Table lists 6 crystals of two elements with mean nearest-neighbour distance and Poisson's ratio, calculated with PBEsol in CP2K 2026.2.

| crystal | mean nearest-neighbour distance (Å) | Poisson's ratio |
|---|---|---|
| BSb (zinc blende) | 2.288 | 0.1668 |
| MgO (rock salt) | 2.126 | 0.1752 |
| NbN (I4_1md) | 2.218 | 0.2080 |
| LaAl2 (cubic Laves) | 3.035 | 0.2149 |
| InC (rock salt) | 2.397 | 0.3039 |
| NbRu (P4/mmm) | 2.736 | 0.3878 |

Where the Poisson's ratio is higher, the mean nearest-neighbour distance is mostly larger too. MgO and BSb go against the trend. Poisson's ratio: 0.1752 and 0.1668. Mean nearest-neighbour distance: 2.126 Å and 2.288 Å, so the mean nearest-neighbour distance of MgO is smaller.